This page collects formation energy and volume per atom for 12 crystals that contain rhenium. All values come from PBE+D3(BJ) calculations in GPAW 26.7.0.

```
crystal           formation energy (eV/atom)  volume per atom (Å³)
TiReSe4 (P-6m2)                       −0.569                20.201
ReW2MoSe8 (Pm)                        −0.450                20.161
NbReS4 (P-3m1)                        −0.801                17.900
ReTeSe (P6_3mc)                        0.060                21.017
Re2Se3S (P3m1)                        −0.184                18.287
TaReSe2S2 (P3m1)                      −0.642                18.975
ReW3Se4S4 (P3m1)                      −0.626                18.428
ReWMoS6 (Cm)                          −0.793                17.031
ReWSe4 (Pm)                           −0.390                20.170
TiReTeS3 (P3m1)                       −0.658                19.569
Re2Mo2Se3S5 (Pm)                      −0.602                17.832
ReMoS4 (C2/m)                         −0.726                16.981
```

The formation energy ranges from −0.801 eV/atom for NbReS4 to 0.060 eV/atom for ReTeSe. Most crystals that have a larger volume per atom also show a higher formation energy. One departure is seen for TiReSe4, whose volume per atom of 20.201 Å³ is larger than the 18.287 Å³ of Re2Se3S, while its formation energy of −0.569 eV/atom is lower than the −0.184 eV/atom of Re2Se3S.